### Crystals of space group Pm-3m, computed bulk modulus and density of states near the Fermi level

For 10 crystals of space group Pm-3m, the bulk modulus and density of states near the Fermi level were calculated in ABINIT 10.8.3 with PBEsol. The results are tabulated here.

```
crystal,bulk modulus (GPa),DOS within 0.2 eV of the Fermi level (states/eV per atom)
Ti4C3N,279,0.221
Se,82,0.496
S,94,0.443
As,90,0.400
Ba3MgO,30,1.012
Bi,53,0.563
Hf4O,150,0.705
Sn,55,0.559
Sb,64,0.478
Sr3MgO,34,0.780
```

A higher density of states near the Fermi level mostly goes with a lower bulk modulus in this table. Hf4O runs against this: its density of states near the Fermi level is higher than that of Sb (0.705 states/eV per atom against 0.478 states/eV per atom), yet its bulk modulus is higher (150 GPa against 64 GPa). Ba3MgO has the highest density of states near the Fermi level in the table (1.012 states/eV per atom), and Ti4C3N has the lowest density of states near the Fermi level (0.221 states/eV per atom). Of the listed crystals, 3 contain oxygen. Their mean density of states near the Fermi level is 0.832 states/eV per atom, against 0.451 states/eV per atom for the remainder.